Table: mean nearest-neighbour distance, surface energy and ionisation energy of films with (001) faces

This table covers 13 films with (001) faces. It shows mean nearest-neighbour distance, surface energy and ionisation energy. These were computed with PBEsol, using Quantum ESPRESSO.

| crystal | crystal structure | film | mean nearest-neighbour distance (Å) | surface energy (J/m²) | ionisation energy (eV) |
|---|---|---|---|---|---|
| Ba2HfO4(001) | I4/mmm | 6.7 Å | 2.301 | 0.57 | 3.760 |
| SiGeO4(001) | P2_1 | 7.0 Å | 1.628 | 1.59 | 8.051 |
| BaCl2(001) | Pnma | 9.4 Å | 3.021 | 0.27 | 6.859 |
| Pb3Se2S(001) | Immm | 19.2 Å | 2.925 | 0.44 | 4.470 |
| ZrSO(001) | P2_13 | 8.5 Å | 2.156 | 1.49 | 4.880 |
| ZrS2(001) | P2_1/c | 6.2 Å | 2.422 | 0.64 | 6.421 |
| ScN(001) | rock salt | 6.7 Å | 2.179 | 1.36 | 3.535 |
| AgCl(001) | rock salt | 8.2 Å | 2.696 | 0.21 | 5.394 |
| PbS(001) | rock salt | 14.8 Å | 2.827 | 0.27 | 4.288 |
| SnO2(001) | rutile | 6.4 Å | 1.988 | 1.83 | 6.948 |
| PbSe(001) | rock salt | 9.3 Å | 2.958 | 0.29 | 4.455 |
| Cu2S(001) | P4_32_12 | 10.4 Å | 2.217 | 0.62 | 4.624 |
| CdAs(001) | Pbca | 8.0 Å | 2.543 | 0.44 | 4.659 |

The surface energy ranges from 0.21 J/m² for AgCl(001) to 1.83 J/m² for SnO2(001). As a rule, a higher surface energy comes with a smaller mean nearest-neighbour distance. The rule is not strict. PbSe(001) and AgCl(001) are one exception. The surface energy of PbSe(001) is higher (0.29 J/m² against 0.21 J/m²). But its mean nearest-neighbour distance is larger (2.958 Å against 2.696 Å).